For 9 hafnium-doped crystals we calculated distance to the site's neighbours, change in volume per atom and substitution energy with PBEsol, using the unnamed code, and collected the results in the table.

| crystal | crystal structure | defect | mean distance to neighbours (Å) | change in volume (%) | substitution energy (eV) |
|---|---|---|---|---|---|
| AlNi | CsCl type | Hf-doped, cell of 32 atoms | 2.675 | 4.195 | 3.0 |
| Ti3CN2 | Immm | Hf-doped, cell of 30 atoms | 2.177 | 1.787 | 0.3 |
| NbPt2Si3 | Pmc2_1 | Hf-doped, cell of 24 atoms | 2.760 | 1.200 | 0.3 |
| Ti2PtIrSi4 | Pm | Hf-doped, cell of 32 atoms | 2.640 | 1.081 | 0.4 |
| W4Mo | Fmmm | Hf-doped, cell of 35 atoms | 2.771 | 0.648 | -0.2 |
| TiNb2Mo3 | P4/mmm | Hf-doped, cell of 24 atoms | 2.788 | 0.622 | 0.4 |
| TiNbAl2Ru4 | R-3m | Hf-doped, cell of 32 atoms | 2.670 | 0.502 | -0.1 |
| Cu2ZnSnS4 | I-42m | Hf-doped, cell of 32 atoms | 2.403 | -0.298 | -2.5 |
| Cu3SbSe4 | I-42m | Hf-doped, cell of 32 atoms | 2.533 | -0.664 | -2.4 |

Hf-doped AlNi tops the table in substitution energy with 3.0 eV, while Hf-doped Cu2ZnSnS4 comes last with -2.5 eV. Crystals with a higher substitution energy mostly have a larger change in volume per atom as well. Compare Hf-doped Ti2PtIrSi4 with Hf-doped Ti3CN2. With 0.4 eV, Hf-doped Ti2PtIrSi4 has a higher substitution energy than Hf-doped Ti3CN2 (0.3 eV), and still its change in volume per atom of 1.081 % is smaller than that of Hf-doped Ti3CN2, which is 1.787 %. The same happens for Hf-doped TiNb2Mo3 and Hf-doped NbPt2Si3. Although Hf-doped TiNb2Mo3 has the higher substitution energy of the two (0.4 eV for Hf-doped TiNb2Mo3, 0.3 eV for Hf-doped NbPt2Si3), its change in volume per atom is smaller, with 0.622 % against 1.200 % for Hf-doped NbPt2Si3.